Lattice parameter a, transverse speed of sound and bulk modulus for a set of crystals with the cubic perovskite structure that contain oxygen

This table holds calculated values of the lattice parameter a, transverse speed of sound and bulk modulus for 9 crystals with the cubic perovskite structure that contain oxygen. All calculations used PBEsol and were run in GPAW 26.7.0.

| crystal | a (Å) | transverse speed of sound (km/s) | bulk modulus (GPa) |
|---|---|---|---|
| BaSiO3 | 3.79 | 4.60 | 198.8 |
| SrGeO3 | 3.81 | 4.61 | 189.0 |
| TiGeO3 | 3.84 | 4.23 | 198.2 |
| BaVO3 | 3.92 | 4.27 | 188.4 |
| HfGeO3 | 4.07 | 3.26 | 182.2 |
| BaNbO3 | 4.07 | 3.78 | 186.4 |
| ZrGeO3 | 4.08 | 3.68 | 171.2 |
| SrHfO3 | 4.11 | 3.72 | 174.1 |
| SrPbO3 | 4.22 | 2.91 | 124.0 |

As a rule, the lattice parameter a tends to be smaller where the transverse speed of sound is higher. An example that does not fit is SrHfO3, whose transverse speed of sound (3.72 km/s) is higher than that of HfGeO3 (3.26 km/s), although its lattice parameter a (4.11 Å) is larger than that of HfGeO3 (4.07 Å). The series TiGeO3 4.23 km/s, ZrGeO3 3.68 km/s, HfGeO3 3.26 km/s replaces one element by the next heavier member of its group, and the transverse speed of sound drops each time.